## A table of density and volume per atom for crystals of space group P3m1

The values in the table below are the density and volume per atom of 10 crystals of space group P3m1, calculated with LDA using GPAW. The mean atomic mass follows from the formula of each crystal and is not one of the calculated results.

| crystal | density (g/cm³) | volume per atom (Å³) | mean atomic mass (u) |
|---|---|---|---|
| GaInSeS | 5.127 | 23.9 | 73.9 |
| Ge11Sn | 5.469 | 23.2 | 76.5 |
| NbBiCl | 8.361 | 22.3 | 112.4 |
| WMoTeSe3 | 8.742 | 20.4 | 107.4 |
| MgCd2AsP | 5.835 | 20.2 | 71.0 |
| AlGa2P3 | 3.574 | 20.1 | 43.2 |
| Ga2AsN | 5.768 | 16.4 | 57.1 |
| GaB2As3 | 5.437 | 16.1 | 52.7 |
| SiPbC2 | 7.875 | 13.7 | 64.8 |
| ZrCo6Si4Ge2 | 7.593 | 11.8 | 54.0 |

GaInSeS comes out with the largest volume per atom in the table (23.9 Å³), and ZrCo6Si4Ge2 with the smallest volume per atom (11.8 Å³). The mean atomic mass follows the volume per atom fairly well, in the sense that crystals whose volume per atom is larger mostly have a higher mean atomic mass too. AlGa2P3 and SiPbC2 go against the trend. With a volume per atom of 20.1 Å³, AlGa2P3 lies above SiPbC2 at 13.7 Å³, while its mean atomic mass is lower, at 43.2 u against 64.8 u. With a volume per atom of 20.2 Å³, MgCd2AsP is almost level with AlGa2P3 at 20.1 Å³, but the mean atomic mass is 71.0 u for MgCd2AsP and 43.2 u for AlGa2P3. These calculations do not settle whether each of these crystals can be made, and some of them exist only on paper.